The table lists density and elastic constant C12 for 10 crystals that contain nickel, calculated with r2SCAN in the unnamed plane-wave code.

\begin{tabular}{lrrr}
\hline
crystal & structure & density (g/cm³) & C12 (GPa) \\
\hline
NiCuRu & P3m1 & 10.267 & 169.3 \\
TiZnNi2 & Heusler & 7.803 & 162.9 \\
Co7Ni2 & P-31m & 9.160 & 156.5 \\
TiAlNi2 & Heusler & 6.388 & 152.7 \\
NbNiSi & half-Heusler & 6.649 & 141.0 \\
HfNi2 & cubic Laves & 12.151 & 137.5 \\
Mn4Co3Ni & P4/mmm & 8.070 & 136.6 \\
NiCuAgSn & F-43m & 9.717 & 126.2 \\
NiRuSi4 & P4/mmm & 5.435 & 117.0 \\
Nb3Ni & Pm-3n & 8.599 & 105.8 \\
\hline
\end{tabular}

No clear relation between density and elastic constant C12 is seen in this table. The elastic constant C12 ranges from 105.8 GPa for Nb3Ni to 169.3 GPa for NiCuRu.